# Calculated distance to the site's neighbours and change in volume per atom of point defects in crystals that contain tellurium

For 15 point defects in crystals that contain tellurium, the table gives the distance to the site's neighbours and change in volume per atom. The calculations used SevenNet-0+D3(BJ) as implemented in SevenNet.

| crystal | crystal structure | defect | mean distance to neighbours (Å) | change in volume (%) |
|---|---|---|---|---|
| ZnCdTeSe | Pmm2 | As-doped, cell of 32 atoms | 2.4905 | 0.0 |
| Cd3HgTe2Se2 | Pmm2 | 12.5% As, −1% biaxial strain in the (001) plane | 2.5708 | -0.9 |
| GaIn3Te2Se2 | P3m1 | As-doped, cell of 32 atoms | 2.5208 | -0.1 |
| SnBi2Sb2Te7 | P-3m1 | 16.7% Si | 3.0153 | -0.9 |
| W4TeS7 | P3m1 | P-doped, cell of 36 atoms | 2.4425 | -0.3 |
| Hf4TeSe6S | Pm | Cl-doped, cell of 24 atoms | 2.6312 | -0.4 |
| Ga3InTe4 | P3m1 | 6.25% Cl | 2.5899 | -0.5 |
| Zn5CdTe5S | P3m1 | Al-doped, cell of 48 atoms | 2.6272 | -0.7 |
| GaIn3TeSe3 | P3m1 | Br-doped, cell of 32 atoms | 2.8422 | 0.3 |
| Sb4Te3Se3 | P-1 | P-doped, cell of 30 atoms | 2.6663 | -2.0 |
| W2TeSe3 | P3m1 | I-doped, cell of 24 atoms | 2.7351 | -0.1 |
| Sb2Te3 | R-3m | Au-doped, cell of 35 atoms | 2.9054 | -1.8 |
| BiSb3Te4Se2 | Cm | Pb-doped, cell of 30 atoms | 3.1562 | 0.8 |
| ZnCdTe2 | P3m1 | Mn-doped, cell of 36 atoms | 2.7049 | 0.3 |
| In2CuAgTe2Se2 | C2 | Bi-doped, cell of 32 atoms | 2.7733 | 0.3 |

The change in volume per atom ranges from -2.0 % for P-doped Sb4Te3Se3 to 0.8 % for Pb-doped BiSb3Te4Se2. The change in volume per atom shows no clear trend with the distance to the site's neighbours.